Each row of the table is one of 11 point defects in crystals that contain sulfur. The columns give the maximum atomic spin moment and maximum gap near the Fermi level. All entries were obtained with PBEsol in SIESTA 5.4.2. Each crystal structure was first relaxed with r2SCAN. The present values were calculated afterwards.

| crystal | crystal structure | defect | max. spin moment of an atom (μB) | max. gap near the Fermi level (eV) |
|---|---|---|---|---|
| SiS2 | I-42d | Cu-doped, cell of 24 atoms | 0.14 | 2.539 |
| GaInS2 | – | In vacancy, sheet, cell of 35 atoms | 0.31 | 1.445 |
| Al2S3 | Cc | Al vacancy (site 2 of 2), cell of 29 atoms | 0.36 | 2.419 |
| CaSO4 | Cmcm | Ag-doped, cell of 48 atoms | 0.43 | 5.258 |
| CsGaS2 | C2/c | Ga vacancy, cell of 31 atoms | 0.46 | 2.080 |
| RuS2 | Pnnm | Co-doped, cell of 24 atoms | 0.84 | 0.237 |
| ZnS | wurtzite | Pd-doped, cell of 36 atoms | 0.90 | 1.522 |
| SnS | Pnma | Ni-doped, cell of 32 atoms | 1.10 | 0.473 |
| Cu2ZnSnS4 | I-4 | Mo-doped, cell of 40 atoms | 1.46 | 0.214 |
| InS | Pnnm | Mn-doped, cell of 32 atoms | 3.98 | 0.621 |
| CuSbS2 | Pnma | Mn-doped, cell of 32 atoms | 4.12 | 0.510 |

In most pairs of crystals, the one with the larger maximum gap near the Fermi level has the smaller maximum atomic spin moment. Mn-doped InS does not fit this pattern when set beside Co-doped RuS2. Its maximum gap near the Fermi level is larger, 0.621 eV against 0.237 eV. Its maximum atomic spin moment is larger, 3.98 μB against 0.84 μB.